## Calculated density of states near the Fermi level and change in volume per atom of point defects in crystals that contain hydrogen

PBEsol calculations in VASP give the density of states near the Fermi level and change in volume per atom of the 6 point defects in crystals that contain hydrogen listed here.

```
crystal   crystal structure                                         defect  DOS within 0.4 eV of the Fermi level (states/eV per atom)  change in volume (%)
FeHO2                  Pnma                                        6.25% N                                                        0.5                   0.2
TiH               rock salt                     Fe-doped, cell of 32 atoms                                                        0.8                  -2.5
BaAlAgH6              F-43m                     Zn-doped, cell of 36 atoms                                                        0.1                  -0.8
V2H                I4_1/amd                                          25% N                                                        0.6                   2.9
MgNiH2               P4/mmm  25% Zn, +1% biaxial strain in the (001) plane                                                        0.2                   5.7
TiNbH4                 R-3m                     Mo-doped, cell of 24 atoms                                                        0.4                  -0.2
```

The change in volume per atom ranges from -2.5 % for Fe-doped TiH to 5.7 % for MgNiH2 with 25% Zn. The change in volume per atom does not follow the density of states near the Fermi level in any clear way here.